**Elastic constant C44, elastic constant C12 and lattice parameter a in crystals of the CsCl type that contain copper, computed values**

The table lists elastic constant C44, elastic constant C12 and lattice parameter a for 10 crystals of the CsCl type that contain copper, all calculated at the PET-OMat-S level with UPET.

| crystal | C44 (GPa) | C12 (GPa) | a (Å) |
|---|---|---|---|
| ZnCu | 84 | 111 | 2.959 |
| NiCu | 128 | 174 | 2.822 |
| CuAg | 63 | 113 | 3.094 |
| CoCu | 138 | 174 | 2.830 |
| ZrCu | 44 | 108 | 3.265 |
| CuPd | 92 | 141 | 3.009 |
| AlCu | 56 | 123 | 2.976 |
| YCu | 36 | 49 | 3.471 |
| NbCu | 61 | 171 | 3.131 |
| CuRu | 163 | 200 | 2.951 |

At 3.471 Å, the lattice parameter a of YCu is the largest in the set, while NiCu sits at the bottom with 2.822 Å. In general, the lattice parameter a falls as the elastic constant C44 rises, with a few departures. Not every pair fits. CuAg has 63 GPa for the elastic constant C44 and AlCu has 56 GPa, but the lattice parameter a of CuAg (3.094 Å) is larger than that of AlCu (2.976 Å).